**Results for films with (110) faces: mean nearest-neighbour distance and surface energy**

The table below lists the mean nearest-neighbour distance and surface energy of 21 films with (110) faces, calculated with SevenNet-l3i5+D3(BJ) in SevenNet 0.13.0.

| crystal | crystal structure | film | mean nearest-neighbour distance (Å) | surface energy (J/m²) |
|---|---|---|---|---|
| MgO(110) | rock salt | 18.0 Å | 2.075 | 2.60 |
| ZrPtSn(110) | half-Heusler | 9.1 Å | 2.704 | 1.69 |
| TaRhO4(110) | I4_1md | 4.7 Å | 1.923 | 1.33 |
| In2Si2O7(110) | C2/m | 5.2 Å | 1.732 | 1.07 |
| CaSe(110) | rock salt | 8.4 Å | 2.851 | 1.01 |
| TiO2(110) | Pbcn | 3.5 Å | 1.805 | 0.89 |
| NaF(110) | rock salt | 9.8 Å | 2.267 | 0.88 |
| GaAs(110) | zinc blende | 10.1 Å | 2.444 | 0.81 |
| MgSiAs2(110) | I-42d | 4.2 Å | 2.354 | 0.76 |
| AlAgS2(110) | I-42d | 6.0 Å | 2.276 | 0.71 |
| AlSb(110) | zinc blende | 13.1 Å | 2.650 | 0.68 |
| CuInS2(110) | I-42d | 3.9 Å | 2.312 | 0.57 |
| InAs(110) | zinc blende | 4.3 Å | 2.643 | 0.56 |
| InCuSe2(110) | I-42d | 6.2 Å | 2.415 | 0.53 |
| MgTe(110) | zinc blende | 20.7 Å | 2.752 | 0.45 |
| Na3Bi(110) | Fm-3m | 16.1 Å | 3.180 | 0.40 |
| SrCl2(110) | fluorite | 12.2 Å | 2.963 | 0.39 |
| CdTe(110) | zinc blende | 11.7 Å | 2.798 | 0.36 |
| NbBiTe4(110) | Imma | 8.5 Å | 2.776 | 0.33 |
| RbBr(110) | rock salt | 9.9 Å | 3.425 | 0.26 |
| CsRbClF(110) | P4mm | 12.6 Å | 2.860 | 0.17 |

In most cases, the crystals with the larger mean nearest-neighbour distance showed the lower surface energy. CaSe(110) and InCuSe2(110) went against the tendency. The mean nearest-neighbour distance was larger for CaSe(110) (2.851 Å) than for InCuSe2(110) (2.415 Å), while the surface energy of CaSe(110) (1.01 J/m²) was higher than that of InCuSe2(110) (0.53 J/m²). Likewise, ZrPtSn(110) had a larger mean nearest-neighbour distance than AlAgS2(110), 2.704 Å as opposed to 2.276 Å, while the surface energy of ZrPtSn(110) was higher than that of AlAgS2(110), 1.69 J/m² as opposed to 0.71 J/m². Averaged over the 4 crystals that contain oxygen, the surface energy was 1.47 J/m². For the remaining crystals the mean was 0.62 J/m². The surface energy was highest for MgO(110) (2.60 J/m²) and lowest for CsRbClF(110) (0.17 J/m²).